# Calculated net spin moments per atom for crystals of space group P-6m2

Here are 6 crystals of space group P-6m2 with their net spin moments per atom. The values were calculated with HSEsol, using the unnamed plane-wave code. The structures were not relaxed with the same method. That step had been done with PBE beforehand. Unlike the other columns, the mean atomic mass is simply worked out from the formula and is not a computed result.

| crystal | net moment per atom (μB) | mean atomic mass (u) |
|---|---|---|
| Sc2CuPbO6 | 0.06 | 46 |
| NiCu2Se3 | 0.25 | 70 |
| Sc2Fe2N3Cl3 | 0.76 | 35 |
| Sc2Ni2I3N3 | 0.15 | 63 |
| Sc2Co2N3Cl3 | 0.51 | 36 |
| Sc2Ni2N3Cl3 | 0.35 | 36 |

The net spin moment per atom ranges from 0.06 μB for Sc2CuPbO6 up to 0.76 μB for Sc2Fe2N3Cl3. The mean atomic mass and the net spin moment per atom mostly move in opposite directions here, with a higher mean atomic mass usually meaning a smaller net spin moment per atom. The tendency does not hold for NiCu2Se3 and Sc2CuPbO6. Although NiCu2Se3 has a higher mean atomic mass (70 u against 46 u), its net spin moment per atom (0.25 μB) is larger than that of Sc2CuPbO6 (0.06 μB).